The lattice parameter c, band gap and volume per atom given below for 6 crystals of space group Cmmm that contain oxygen come from calculations with MS2 in VASP.

```
crystal     c (Å)  band gap (eV)  volume per atom (Å³)
GeSnO4      3.060          1.299                10.819
SiGeO4      2.791          3.389                 8.645
HfSnO4      3.191          2.732                12.264
HfGeO4      3.048          1.893                10.985
BaSr2Ru3O9  3.969          0.000                12.429
ZrHfO4      3.226          3.939                12.585
```

Across the table, the lattice parameter c ranges from 2.791 Å for SiGeO4 to 3.969 Å for BaSr2Ru3O9. As a rule, though not in every case, the crystals with a larger lattice parameter c are also those with a larger volume per atom. GeSnO4 and HfGeO4 run against this tendency. Although the lattice parameter c of GeSnO4 is larger, 3.060 Å as against 3.048 Å, its volume per atom (10.819 Å³) is smaller than that of HfGeO4 (10.985 Å³). Taken as a group, the 3 crystals that contain germanium average 2.966 Å in lattice parameter c, against 3.462 Å for all other entries.